**Summary of band gaps in crystals that contain zinc**

For 13 crystals that contain zinc, we calculated the band gaps with r2SCAN0, using VASP, and collect the results here. Structural relaxation was done separately, with PBEsol. Mean atomic mass is set by the formula alone and is not a calculated quantity.

```
crystal	structure	mean atomic mass (u)	band gap (eV)
ZnF2	P3_121	34	7.352
Ti2ZnNiO6	R3	32	5.499
TiZn2SnO6	R3	39	5.475
Na2ZnSnO4	P1	37	4.180
Zn4SeS3	Amm2	55	4.012
MgZn2CdO4	Amm2	41	3.262
Zn3CdSe4	P-43m	78	3.173
Zn2Cd2TeSe2S	P3	84	2.991
ZnCd3Te4	P-43m	114	2.699
ZnIn2Se4	Ama2	87	2.666
Zn4TeSeS2	Pm	67	2.665
HgZnTe2	P-4m2	130	1.836
Zn2HgTe2S	P3m1	103	1.438
```

In this set, the band gap is largest for ZnF2 (7.352 eV) and smallest for Zn2HgTe2S (1.438 eV). On the whole, entries whose band gap is larger show a lower mean atomic mass. Compare Zn2Cd2TeSe2S and Zn4TeSeS2: Zn2Cd2TeSe2S has the larger band gap, 2.991 eV against 2.665 eV, yet its mean atomic mass of 84 u is higher than the 67 u found for Zn4TeSeS2. The 5 crystals that contain tellurium have a mean band gap of 2.326 eV, the others 4.452 eV. With almost equal band gaps, 2.699 eV for ZnCd3Te4 and 2.665 eV for Zn4TeSeS2, the two still differ clearly in mean atomic mass: 114 u against 67 u.